The table lists ionisation energy, electron affinity and minimum direct gap for 7 films that contain oxygen. All values were calculated with PBE in CP2K. Geometries come from a prior relaxation with PBEsol.

| crystal | crystal structure | film | ionisation energy (eV) | electron affinity (eV) | minimum direct gap (eV) |
|---|---|---|---|---|---|
| HfO2(001) | – | 10 Å, O at the surface | 7.38 | 3.66 | 3.7 |
| HfSiO4(110) | F-43m | 8.7 Å | 5.83 | 5.04 | 0.8 |
| V2Cd2O7(110) | C2/m | 10.9 Å | 7.19 | 4.54 | 2.8 |
| Ga2O3(0001) | R-3c | 13.4 Å | 6.98 | 4.19 | 2.8 |
| RbTlO(100) | P4/nmm | 12.7 Å | 3.39 | 2.91 | 1.0 |
| Mg3ZnO4(11-20) | R-3m | 4.5 Å | 4.35 | 3.74 | 0.6 |
| ZrHfO4(100) | P2_1 | 10.1 Å | 7.16 | 3.75 | 3.5 |

Crystals with a larger minimum direct gap mostly have a higher ionisation energy as well. Compare RbTlO(100) with HfSiO4(110). RbTlO(100) has the larger minimum direct gap, 1.0 eV against 0.8 eV, and still its ionisation energy of 3.39 eV is lower than the 5.83 eV of HfSiO4(110).